## Computed volume per atom and density of crystals that contain sulfur

The table below collects the volume per atom and density of 7 crystals that contain sulfur, all of which were calculated at the r2SCAN+D3(BJ) level with VASP 6.6.1.

```
crystal	volume per atom (Å³)	density (g/cm³)
PbS (CsCl type)	23.6	8.41
PbS (rock salt)	26.2	7.57
MoS2 (P6_3/mmc)	17.9	4.95
CdS (wurtzite)	25.1	4.77
TiS2 (CdI2 type)	19.1	3.25
BeS (zinc blende)	14.3	2.39
PH12C6SN3 (R3m)	8.7	1.56
```

Of the crystals in the table, PbS (CsCl type) has the highest density, at 8.41 g/cm³, while PH12C6SN3 has the lowest, at 1.56 g/cm³. On the whole, the volume per atom and the density rise together: where the volume per atom is larger, the density is usually higher too.

One departure from the trend concerns PbS (rock salt) and PbS (CsCl type). Although the volume per atom of PbS (rock salt) is larger, at 26.2 Å³ compared with 23.6 Å³, its density is lower, 7.57 g/cm³ against 8.41 g/cm³. Density follows directly from two quantities, the mean atomic mass and the volume per atom: dividing the former, in u, by the latter, in Å³, and multiplying by 1.6605 yields the density in g/cm³.